## Computed lattice parameter a and density for crystals of the CsCl type

Using B3LYP in VASP 6.6.1, we calculated the lattice parameter a and density of 10 crystals of the CsCl type, and the results are collected in the table below. Mean atomic masses come straight from the formulae rather than from the calculations.

| crystal | mean atomic mass (u) | a (Å) | density (g/cm³) |
|---|---|---|---|
| SiF | 24 | 3.07 | 2.70 |
| SiO | 22 | 2.85 | 3.16 |
| AlFe | 41 | 2.87 | 5.84 |
| TiSe | 63 | 3.24 | 6.18 |
| NbSi | 60 | 3.19 | 6.19 |
| TlCl | 120 | 3.98 | 6.32 |
| AlRu | 64 | 3.01 | 7.79 |
| PbTe | 167 | 4.08 | 8.16 |
| TaTe | 154 | 3.45 | 12.50 |
| WS | 108 | 3.03 | 12.89 |

For lattice parameter a, PbTe sits at the upper end of the table with 4.08 Å and SiO at the lower end with 2.85 Å. On the whole, crystals with a larger lattice parameter a also have a higher mean atomic mass, though the rule is not strict. The comparison of SiF with AlRu goes against the trend. With 3.07 Å to 3.01 Å, SiF has the larger lattice parameter a, but with 24 u to 64 u, its mean atomic mass is the lower of the two. A similar lattice parameter a need not mean a similar mean atomic mass. SiF and WS are all but level on lattice parameter a, at 3.07 Å and 3.03 Å, but their mean atomic mass comes to 24 u and 108 u respectively.